## The maximum zone-centre phonon frequency without LO shift and Debye temperature of crystals that contain germanium

We calculated the maximum zone-centre phonon frequency without LO shift and Debye temperature for 11 crystals that contain germanium with PBEsol in the unnamed code, and the results are listed below.

| crystal | structure | max. phonon at Γ, no LO shift (cm⁻¹) | elastic Debye temperature (K) |
|---|---|---|---|
| Si3Ge2SnN8 | Cc | 1003.9 | 655.77 |
| Ti6SiGe2 | P-62m | 470.2 | 516.13 |
| Si2GeSn3N8 | Cm | 862.0 | 644.50 |
| Pd6SiGe2 | P-62m | 366.4 | 316.37 |
| Pt6SiGe2 | P-62m | 327.3 | 227.75 |
| MgCdGe | half-Heusler | 206.7 | 244.19 |
| SiGe2Pb3 | P3m1 | 284.8 | 183.97 |
| Si4GeC5 | P3m1 | 912.7 | 1015.59 |
| Si2Ge3C | P3m1 | 639.2 | 456.38 |
| SiGe2Sn3 | P3m1 | 331.5 | 275.12 |
| Ti3MoGe2 | P-3m1 | 306.2 | 339.58 |

There is a tendency here: a higher maximum zone-centre phonon frequency without LO shift usually goes along with a higher Debye temperature. The trend is not followed by SiGe2Sn3 and Ti3MoGe2. The maximum zone-centre phonon frequency without LO shift of SiGe2Sn3 is higher (331.5 cm⁻¹, against 306.2 cm⁻¹ for Ti3MoGe2), while the Debye temperature of SiGe2Sn3, at 275.12 K, is lower than the 339.58 K of Ti3MoGe2.